Listed in the table are the distance to the site's neighbours and change in volume per atom of 7 point defects in crystals that contain hafnium, computed with WC using the Quantum ESPRESSO code.

| crystal | crystal structure | defect | mean distance to neighbours (Å) | change in volume (%) |
|---|---|---|---|---|
| Zr4HfN5 | I4/mmm | 25% Ti | 2.223 | −3.573 |
| HfAl2 | cubic Laves | 25% Au | 2.614 | 0.347 |
| ZrHf2TiN4 | P2/m | 25% O | 2.323 | 0.841 |
| Hf4CN3 | Cmmm | 25% Zr | 2.294 | 0.950 |
| HfNb5N6 | P-6m2 | 16.7% C | 2.193 | 1.029 |
| ZrHf3N4 | Pmmm | 25% C | 2.266 | 2.014 |
| HfN | rock salt | 25% Sn | 2.297 | 5.909 |

The distance to the site's neighbours and the change in volume per atom seem to vary independently in this set of crystals, with no clear pattern linking them.